Mean nearest-neighbour distance, lattice parameter c and maximum zone-centre phonon frequency without LO shift of crystals of space group Pmc2_1 that contain hydrogen

For this exercise we take 6 crystals of space group Pmc2_1 that contain hydrogen and tabulate their mean nearest-neighbour distance, lattice parameter c and maximum zone-centre phonon frequency without LO shift, values that were calculated with PBEsol using VASP.

| crystal | mean nearest-neighbour distance (Å) | c (Å) | max. phonon at Γ, no LO shift (cm⁻¹) |
|---|---|---|---|
| KHS | 1.95 | 9.3302 | 2583.82 |
| NaHS | 1.84 | 8.4096 | 2571.33 |
| LiHS | 1.73 | 7.7223 | 2570.33 |
| AgHS | 1.73 | 8.0163 | 2475.09 |
| LiHSe | 1.85 | 8.1629 | 2311.01 |
| LiTeH | 2.05 | 8.8924 | 2032.90 |

The mean nearest-neighbour distance and the lattice parameter c tend to rise together: where the mean nearest-neighbour distance is larger, the lattice parameter c is usually larger too. A case that runs against it is LiHSe, whose mean nearest-neighbour distance of 1.85 Å exceeds the 1.84 Å of NaHS, while its lattice parameter c of 8.1629 Å is smaller than the value for NaHS, 8.4096 Å. The lattice parameter c ranges from 7.7223 Å for LiHS up to 9.3302 Å for KHS.